Calculated effective hole mass, density and band gap for crystals of space group I-4

This entry collects effective hole mass, density and band gap for 13 crystals of space group I-4. None of the values is measured: I calculated all of them in VASP 6.6.1 with r2SCAN.

```
crystal     hole mass (mₑ)  density (g/cm³)  band gap (eV)
K2GaInS4             0.820              3.0           2.74
Li2AlInTe4           0.491              4.4           2.15
ZnIn2S4              0.489              4.2           2.10
CdCuAgI4             0.754              5.3           1.80
YGa2InN4             1.299              6.0           1.69
Al4SbAs2P            0.281              3.6           1.39
GaIn4P5              0.182              4.6           1.24
Be2GeSnP4            0.253              3.7           1.18
Cd5Te4Se             0.211              5.6           1.09
ZnAg2SiTe4           0.237              5.7           1.06
Ga2AgAuS4            0.407              5.6           0.90
Be2SiGeAs4           0.219              4.5           0.87
MgHgGe2As4           0.078              5.6           0.31
```

Where one crystal has a larger band gap than another, its effective hole mass is usually larger too. GaIn4P5 has a larger band gap than Ga2AgAuS4 (1.24 eV against 0.90 eV), yet its effective hole mass is smaller: 0.182 mₑ against 0.407 mₑ.

Li2AlInTe4 and YGa2InN4 depart from the tendency as well. Although Li2AlInTe4 has the larger band gap of the two (2.15 eV versus 1.69 eV), its effective hole mass (0.491 mₑ) is smaller than that of YGa2InN4 (1.299 mₑ). Averaged over the 5 crystals that contain indium, the effective hole mass comes to 0.656 mₑ, against 0.305 mₑ for the rest.